**Overview of the net spin moment per atom, Fermi velocity and degree of spin polarisation near the Fermi level of crystals that contain tin**

For 12 crystals that contain tin, I calculated the net spin moment per atom, Fermi velocity and degree of spin polarisation near the Fermi level with PBEsol as implemented in FLEUR. The results are collected in the following table. The crystal structures had been relaxed with r2SCAN before these calculations. Note on the mean atomic mass: it follows from the formula and does not depend on the calculations.

```
crystal,structure,mean atomic mass (u),net moment per atom (μB),mean Fermi velocity (×10⁵ m/s),degree of spin polarisation (%)
Mn3Sn,Cu3Au type,71,2.4,1.941,51
Fe2NiSn,F-43m,72,1.3,3.355,45
CoCu2Sn,Heusler,76,0.2,3.629,47
Fe2RuSn,F-43m,83,1.3,3.081,47
VRh2Sn,I4/mmm,94,0.3,2.219,63
MnPd2Sn,Heusler,97,1.0,6.532,17
MnAg2Sn,Heusler,97,1.0,7.070,35
Fe2IrSn,F-43m,106,1.3,3.653,16
Fe2PtSn,F-43m,106,1.4,4.377,35
MnPt2Sn,Heusler,141,1.0,6.608,21
MnAu2Sn,Heusler,142,1.0,8.386,42
CoAu2Sn,Heusler,143,0.4,2.266,71
```

Crystals with a higher degree of spin polarisation near the Fermi level tend to have a lower Fermi velocity, although the trend is not without exceptions. For MnAu2Sn and Fe2IrSn, the trend is reversed: MnAu2Sn has the higher degree of spin polarisation near the Fermi level of the two (42 % and 16 %), but the Fermi velocity of MnAu2Sn (8.386 ×10⁵ m/s) is higher than that of Fe2IrSn (3.653 ×10⁵ m/s).